Calculated values: Young's modulus, Poisson's ratio and minimum optical phonon frequency of crystals of space group Pmm2 that contain aluminium

The table lists Young's modulus, Poisson's ratio and minimum optical phonon frequency for 13 crystals of space group Pmm2 that contain aluminium. All values were calculated with PET-MAD-S 1.6 in UPET.

| crystal | Young's modulus (GPa) | Poisson's ratio | min. optical phonon at Γ (cm⁻¹) |
|---|---|---|---|
| AlGaBiSb | 65.14 | 0.2672 | 50.8 |
| Al2Ga4AsP5 | 117.11 | 0.2439 | 63.1 |
| Al2In4AsP5 | 88.19 | 0.2828 | 48.7 |
| Nb3Al2W3 | 258.25 | 0.2526 | 100.2 |
| Ta3Nb3Al2 | 158.21 | 0.3231 | 82.6 |
| Al5InAs6 | 93.38 | 0.2620 | 53.2 |
| AlGaBiP | 79.35 | 0.2690 | 69.3 |
| AlInBiAs | 64.40 | 0.2857 | 51.9 |
| Al2CuAg | 109.65 | 0.3147 | 82.7 |
| AlGa3SbP3 | 107.05 | 0.2458 | 65.6 |
| Al4As3P | 104.53 | 0.2524 | 89.5 |
| Al2B4AsP5 | 215.83 | 0.2033 | 95.5 |
| Al3Ga3AsP5 | 116.18 | 0.2463 | 69.2 |

Where the Young's modulus is higher, the minimum optical phonon frequency is mostly higher as well. Compare Al2Ga4AsP5 and Al4As3P. The Young's modulus is higher for Al2Ga4AsP5 (117.11 GPa) than for Al4As3P (104.53 GPa). The minimum optical phonon frequency is lower for Al2Ga4AsP5 (63.1 cm⁻¹) than for Al4As3P (89.5 cm⁻¹). Al2In4AsP5 and AlInBiAs break the tendency too. Al2In4AsP5 has the higher Young's modulus, 88.19 GPa against 64.40 GPa. Yet its minimum optical phonon frequency is lower: 48.7 cm⁻¹ against 51.9 cm⁻¹. Nb3Al2W3 has the highest Young's modulus in the table, 258.25 GPa. AlInBiAs has the lowest Young's modulus, 64.40 GPa. These calculations do not tell whether each crystal can be made. Some of them exist only on paper.